Point defects in crystals that contain lithium: calculated distance to the site's neighbours and density of states near the Fermi level

Listed below are 19 point defects in crystals that contain lithium together with their distance to the site's neighbours and density of states near the Fermi level, as calculated with PBEsol in GPAW 26.7.0.

```
crystal	crystal structure	defect	mean distance to neighbours (Å)	DOS within 0.4 eV of the Fermi level (states/eV per atom)
LiTlNi2	P6_3/mmc	Cd-doped, cell of 24 atoms	2.55	0.720
Li2GaAu	F-43m	Si-doped, cell of 32 atoms	2.62	0.295
Li2GaRh	F-43m	Au-doped, cell of 32 atoms	2.65	0.350
CaLi2ZrAs4	P4mm	12.5% Mg	2.69	0.249
LiZn3	P6_3/mmc	16.7% Ag	2.71	0.267
Li2Ga2InAs	P3m1	Ge-doped, cell of 36 atoms	2.74	0.273
NaLiPd6	C2/m	16.7% Pt, +2% biaxial strain in the (001) plane	2.75	0.981
Li2Fe2AsP	P4mm	6.25% Mg	2.76	0.533
Li3In	Fm-3m	Ag-doped, cell of 32 atoms	2.79	0.382
LiGa2Ir	I4/mmm	25% Pd, +1.5% biaxial strain in the (001) plane	2.81	0.366
LiGaAg2	Heusler	Sn-doped, cell of 32 atoms	2.82	0.268
LiAl	R-3m	25% Mg, +2% biaxial strain in the (111) plane	2.83	0.322
NaLi6Sc	R-3m	Zn-doped, cell of 32 atoms	2.84	0.764
Li2AlGa2Ge	Cm	Pb-doped, cell of 24 atoms	2.86	0.221
Li3Pb	Fm-3m	In-doped, cell of 32 atoms	2.89	0.324
LiGa3	Cu3Au type	Zr-doped, cell of 32 atoms	2.90	0.354
LiGaTe2	R3m	Sn-doped, cell of 28 atoms	2.93	0.153
Li3Ga2	R-3m	Sn-doped, cell of 35 atoms	2.94	0.173
Li5Tl2	R-3m	Ag-doped, cell of 28 atoms	3.03	0.347
```

In this set, no crystal exceeds NaLiPd6 with 16.7% Pt in density of states near the Fermi level (0.981 states/eV per atom), and none falls below Sn-doped LiGaTe2 (0.153 states/eV per atom). No clear connection between the distance to the site's neighbours and the density of states near the Fermi level emerges from these data. The 9 crystals that contain gallium have a mean density of states near the Fermi level of 0.273 states/eV per atom, the others one of 0.489 states/eV per atom.